Computed values for crystals that contain lanthanum: band gap and shear modulus

Below are the band gap and shear modulus of 6 crystals that contain lanthanum. None of these numbers comes from experiment. They were all calculated in VASP at the r2SCAN level.

| crystal | structure | band gap (eV) | shear modulus (GPa) |
|---|---|---|---|
| LaNbO3 | cubic perovskite | 0.000 | 35.95 |
| LaAlO3 | R-3c | 4.397 | 86.17 |
| LaScO3 | cubic perovskite | 3.269 | 97.07 |
| LaGe3 | Cu3Au type | 0.000 | 41.14 |
| LaNbSi2O8 | I-4m2 | 2.657 | 69.45 |
| LaMg2Ag | Heusler | 0.000 | 17.29 |

A rough rule holds in this set. A higher shear modulus tends to come with a larger band gap. Treat it as a tendency only. Not every pair follows the trend. For LaScO3 the shear modulus is 97.07 GPa and the band gap is 3.269 eV. For LaAlO3 they are 86.17 GPa and 4.397 eV. So LaScO3 has the higher shear modulus, but its band gap is smaller.